This table gathers calculated values of transverse speed of sound, bulk modulus, mean nearest-neighbour distance and elastic constant C44 for 8 crystals of the Cu3Au type that contain gold. The calculations used MACE-MPA-0 and were run in MACE.

```
crystal  transverse speed of sound (km/s)  bulk modulus (GPa)  mean nearest-neighbour distance (Å)  C44 (GPa)
Ni3Au                                2.49                 173                                2.617     106.33
Co3Au                                2.62                 180                                2.618     112.51
Fe3Au                                2.32                 164                                2.674      90.89
AuRh3                                2.53                 206                                2.768     119.34
Zn3Au                                1.36                  92                                2.790      18.07
NiAu3                                1.44                 138                                2.849      46.64
Ti3Au                                1.53                 137                                2.876      46.19
Au3Pd                                1.41                 141                                2.905      45.78
```

Crystals with a higher transverse speed of sound tend to have a smaller mean nearest-neighbour distance. Compare Ti3Au and Zn3Au: the transverse speed of sound is higher for Ti3Au (1.53 km/s against 1.36 km/s), while the mean nearest-neighbour distance of Ti3Au is larger (2.876 Å against 2.790 Å). In this set, the mean nearest-neighbour distance spans 2.617 Å (Ni3Au) to 2.905 Å (Au3Pd).